Results for crystals of space group Pmn2_1: transverse speed of sound and Poisson's ratio

For 7 crystals of space group Pmn2_1 we calculated transverse speed of sound and Poisson's ratio with PET-OMAD-S, using UPET 0.3.1, and collected the results in the table. The mean atomic mass is not a result of the calculations. It follows directly from the formula.

```
crystal    transverse speed of sound (km/s)  mean atomic mass (u)  Poisson's ratio
GaInSe2                                 1.8                    86            0.237
AlHO2                                   6.5                    15            0.159
Hf2TiNbN4                               3.6                    69            0.267
Cu2AgSn                                 1.8                    88            0.362
SiGe7                                   3.0                    67            0.243
InHO2                                   3.3                    37            0.279
GaHO2                                   4.3                    26            0.231
```

The transverse speed of sound drops steadily along AlHO2 6.5 km/s, GaHO2 4.3 km/s, InHO2 3.3 km/s, where a single element is replaced by the next one down its group. There is a tendency for the transverse speed of sound to be lower in crystals whose mean atomic mass is higher. Compare Hf2TiNbN4 with SiGe7. With 69 u, Hf2TiNbN4 has a higher mean atomic mass than SiGe7 (67 u), and still its transverse speed of sound of 3.6 km/s is higher than that of SiGe7, which is 3.0 km/s. A mean transverse speed of sound of 4.7 km/s holds for the 3 crystals that contain oxygen, compared with 2.5 km/s for the others.